For 15 crystals of three elements, the effective hole mass and effective electron mass were calculated with PBEsol in VASP 6.6.1, and the results are collected in the table. Structural relaxation was done beforehand with PBE, a different method from that of the calculations themselves. Mean atomic masses are given for reference. They follow from the chemical formulas and are not results of the calculations.

```json
[
  {"crystal": "Si3SnO8", "structure": "Pmm2", "hole mass (mₑ)": 1.4, "electron mass (mₑ)": 0.33, "mean atomic mass (u)": 27.58},
  {"crystal": "BaLi4N2", "structure": "I4_1/amd", "hole mass (mₑ)": 2.1, "electron mass (mₑ)": 0.28, "mean atomic mass (u)": 27.59},
  {"crystal": "Sc2ZnO4", "structure": "spinel", "hole mass (mₑ)": 0.9, "electron mass (mₑ)": 0.41, "mean atomic mass (u)": 31.33},
  {"crystal": "ScInO3", "structure": "R-3", "hole mass (mₑ)": 1.8, "electron mass (mₑ)": 0.42, "mean atomic mass (u)": 41.55},
  {"crystal": "Cd2SO4", "structure": "P2/c", "hole mass (mₑ)": 0.6, "electron mass (mₑ)": 0.36, "mean atomic mass (u)": 45.84},
  {"crystal": "ScInN2", "structure": "Amm2", "hole mass (mₑ)": 0.7, "electron mass (mₑ)": 0.36, "mean atomic mass (u)": 46.95},
  {"crystal": "ZnCdP4", "structure": "F222", "hole mass (mₑ)": 0.8, "electron mass (mₑ)": 0.30, "mean atomic mass (u)": 50.28},
  {"crystal": "GaInS3", "structure": "Cm", "hole mass (mₑ)": 1.2, "electron mass (mₑ)": 0.21, "mean atomic mass (u)": 56.14},
  {"crystal": "Na3NbSe4", "structure": "I-43m", "hole mass (mₑ)": 0.7, "electron mass (mₑ)": 0.91, "mean atomic mass (u)": 59.72},
  {"crystal": "HfSnO4", "structure": "P2/c", "hole mass (mₑ)": 2.1, "electron mass (mₑ)": 0.41, "mean atomic mass (u)": 60.20},
  {"crystal": "NaBiO2", "structure": "P2_1/m", "hole mass (mₑ)": 2.5, "electron mass (mₑ)": 0.44, "mean atomic mass (u)": 65.99},
  {"crystal": "ZrPtS4", "structure": "Imma", "hole mass (mₑ)": 0.7, "electron mass (mₑ)": 0.40, "mean atomic mass (u)": 69.09},
  {"crystal": "KBiO2", "structure": "R-3m", "hole mass (mₑ)": 2.5, "electron mass (mₑ)": 0.34, "mean atomic mass (u)": 70.02},
  {"crystal": "LiAuO", "structure": "Fddd", "hole mass (mₑ)": 0.3, "electron mass (mₑ)": 1.26, "mean atomic mass (u)": 73.30},
  {"crystal": "Na3AuI4", "structure": "R-3m", "hole mass (mₑ)": 0.9, "electron mass (mₑ)": 0.28, "mean atomic mass (u)": 96.69}
]
```

No consistent pattern links the effective hole mass to the effective electron mass in these data.